Results for films that contain fluorine: electron affinity, band gap and ionisation energy

The table below lists the electron affinity, band gap and ionisation energy of 11 films that contain fluorine, calculated with PBE in CP2K.

| crystal | crystal structure | film | electron affinity (eV) | band gap (eV) | ionisation energy (eV) |
|---|---|---|---|---|---|
| LiAgF2(110) | I-42d | 7.3 Å | 4.27 | 2.13 | 6.40 |
| Ca2HF3(010) | – | 8 Å, H at the surface | 2.21 | 3.30 | 5.51 |
| BaF2(111) | fluorite | 14.4 Å | 1.08 | 6.14 | 7.22 |
| Mg2Zn2ClF7(100) | – | 13 Å, Cl at the surface | 5.50 | 1.45 | 6.95 |
| Cs4RbF5(010) | C2/m | 4.3 Å | 0.90 | 4.18 | 5.08 |
| ZnF2(001) | rutile | 4.8 Å | 4.06 | 3.92 | 7.98 |
| CaClF(111) | – | 8 Å, F at the surface | 1.58 | 4.60 | 6.18 |
| CdF2(111) | fluorite | 15.8 Å | 5.35 | 2.98 | 8.33 |
| CsKY2F8(11-20) | – | 8 Å, Cs at the surface | 0.94 | 6.44 | 7.38 |
| KYF4(11-20) | – | 8 Å, K at the surface | 1.22 | 6.45 | 7.68 |
| BaSrF4(100) | Pmn2_1 | 4.0 Å | 1.36 | 6.43 | 7.79 |

On the whole, the electron affinity runs against the band gap: where the band gap is larger, the electron affinity is usually smaller. One departure from the trend: KYF4(11-20) has a larger band gap than Cs4RbF5(010) (6.45 eV versus 4.18 eV), while its electron affinity is larger (1.22 eV versus 0.90 eV). At the upper end of the band gap values is KYF4(11-20) with 6.45 eV. At the lower end is Mg2Zn2ClF7(100) with 1.45 eV.